# Data on mean nearest-neighbour distance, shear modulus and elastic constant C33 for crystals of three elements

Using SIESTA with PBEsol, we calculated the mean nearest-neighbour distance, shear modulus and elastic constant C33 of 15 crystals of three elements, and the results are collected in the table.

```
crystal,mean nearest-neighbour distance (Å),shear modulus (GPa),C33 (GPa)
GaBN2 (P3m1),1.66,144,675
Al2CuRu (P4/mmm),2.57,91,249
ScInO3 (R32),2.10,67,223
NaNbS2 (P6_3/mmc),2.57,53,145
Cd2SeS (P4/mmm),2.76,36,148
Al2SbP (P3m1),2.46,34,136
Li3VO4 (I-42m),1.82,34,93
Pb2SeS (P4/mmm),3.02,31,140
Al2BiAs (P-4m2),2.58,29,80
Li2MgBi (P4/mmm),3.08,29,58
NaAsSe2 (R-3m),2.79,26,64
Na4LiH5 (I4/mmm),2.24,23,51
Cd4SeS3 (P3m1),2.54,14,98
Zn2PI (P3m1),2.41,14,47
MgCdTe2 (I-42d),2.79,11,50
```

At 144 GPa, the shear modulus of GaBN2 is the highest listed. MgCdTe2 sits at the other end with 11 GPa. In general, a higher elastic constant C33 goes with a higher shear modulus in this table. Cd4SeS3 and Li2MgBi run against this tendency: Cd4SeS3 has the higher elastic constant C33 of the two (98 GPa against 58 GPa), yet its shear modulus is lower (14 GPa against 29 GPa).